### Band gaps for a set of crystals that contain zinc

For 8 crystals that contain zinc, the table gives band gaps. The values come from rSCAN calculations run in VASP 6.6.1. Geometries come from a prior relaxation with r2SCAN. The mean atomic mass is not a calculated result. It follows from the formula.

```
crystal	band gap (eV)	mean atomic mass (u)
ZnF2 (fluorite)	4.231	34.5
MgZn3O4 (Cc)	1.843	35.6
Zn3SiGe2C3S3 (P31c)	1.837	41.8
NaZnP (P4/nmm)	1.210	39.8
Zn2Ge2SbP3 (C2)	0.985	61.3
Mg5Zn2Se7 (Immm)	0.597	57.5
ZnCdO2 (Pmn2_1)	0.517	52.4
Zn3P2 (Pn-3m)	0.000	51.6
```

On the whole, band gap runs against mean atomic mass: where the mean atomic mass is higher, the band gap tends to be smaller. Compare Zn2Ge2SbP3 with Zn3P2. Zn2Ge2SbP3 has the higher mean atomic mass, 61.3 u against 51.6 u, and still its band gap of 0.985 eV is larger than the 0.000 eV of Zn3P2. Of all entries, ZnF2 has the largest band gap (4.231 eV) and Zn3P2 the smallest (0.000 eV).